The table below lists the density of states near the Fermi level, change in volume per atom and distance to the site's neighbours of 12 point defects in crystals that contain vanadium. All values were calculated with PBE in GPAW 26.7.0.

```
crystal     crystal structure                      defect  DOS within 0.4 eV of the Fermi level (states/eV per atom)  change in volume (%)  mean distance to neighbours (Å)
Sr2VReO6                Fm-3m                     16.7% N                                                      0.374                  −0.7                           1.8716
Sc3V3Tl2C2              P-4m2                    12.5% Au                                                      0.621                  −0.6                           3.0508
VAl                    P4/mmm                      25% Ga                                                      0.762                  −0.4                           2.7260
VGe3                    Pm-3n  Al-doped, cell of 32 atoms                                                      0.613                  −0.4                           2.9383
VB2                    P6/mmm  Fe-doped, cell of 24 atoms                                                      0.435                  −0.2                           2.2976
V2AlC                P6_3/mmc  Zn-doped, cell of 32 atoms                                                      0.580                   0.1                           2.8299
VCo2Sn                Heusler  Pb-doped, cell of 32 atoms                                                      0.862                   0.7                           2.6638
TaVC2                    R-3m                    14.3% Hf                                                      0.437                   0.8                           2.2431
V4AlC3               P6_3/mmc                     16.7% B                                                      0.422                   0.9                           2.1330
VWC2                     Pmm2                       25% B                                                      0.785                   2.5                           2.1912
VMn                 CsCl type                    12.5% Mo                                                      0.570                   3.0                           2.5436
VSi5C6                  P-4m2                      20% Sb                                                      0.349                   8.0                           2.1268
```

The density of states near the Fermi level and the distance to the site's neighbours mostly move in the same direction. A crystal with a higher density of states near the Fermi level usually also has a larger distance to the site's neighbours. Compare VWC2 with 25% B and Zn-doped V2AlC: the density of states near the Fermi level is higher for VWC2 with 25% B (0.785 states/eV per atom as opposed to 0.580 states/eV per atom), yet the distance to the site's neighbours of VWC2 with 25% B is smaller, at 2.1912 Å against 2.8299 Å. Of the crystals in the table, Pb-doped VCo2Sn has the highest density of states near the Fermi level, at 0.862 states/eV per atom, and VSi5C6 with 20% Sb has the lowest, at 0.349 states/eV per atom.